### Data for crystals that contain sulfur: maximum zone-centre phonon frequency without LO shift, bulk modulus and elastic constant C33

The 8 crystals that contain sulfur below are listed with their maximum zone-centre phonon frequency without LO shift, bulk modulus and elastic constant C33, computed by PET-OMat-S in UPET 0.3.1.

| crystal | max. phonon at Γ, no LO shift (cm⁻¹) | bulk modulus (GPa) | C33 (GPa) |
|---|---|---|---|
| Cd5TeSe2S2 (I-4m2) | 251.3 | 45 | 55.9 |
| ZnCd5Se4S2 (P3m1) | 277.1 | 49 | 85.1 |
| MgCd3SeS3 (R3m) | 341.5 | 51 | 83.0 |
| CaY2SnS6 (P-6m2) | 349.1 | 56 | 60.6 |
| Mg2HgSeS2 (P3m1) | 352.4 | 50 | 81.2 |
| Mg4CdSe3S2 (I-4m2) | 363.2 | 48 | 58.6 |
| PtS (P4_2/mmc) | 450.4 | 112 | 255.3 |
| Ni3SO6 (R3) | 704.0 | 157 | 247.9 |

Of the crystals listed, Ni3SO6 has the highest maximum zone-centre phonon frequency without LO shift (704.0 cm⁻¹) and Cd5TeSe2S2 the lowest (251.3 cm⁻¹). A higher bulk modulus mostly goes with a higher maximum zone-centre phonon frequency without LO shift in these crystals. An exception is MgCd3SeS3: its bulk modulus is higher than that of Mg4CdSe3S2 (51 GPa against 48 GPa), yet its maximum zone-centre phonon frequency without LO shift is lower (341.5 cm⁻¹ against 363.2 cm⁻¹).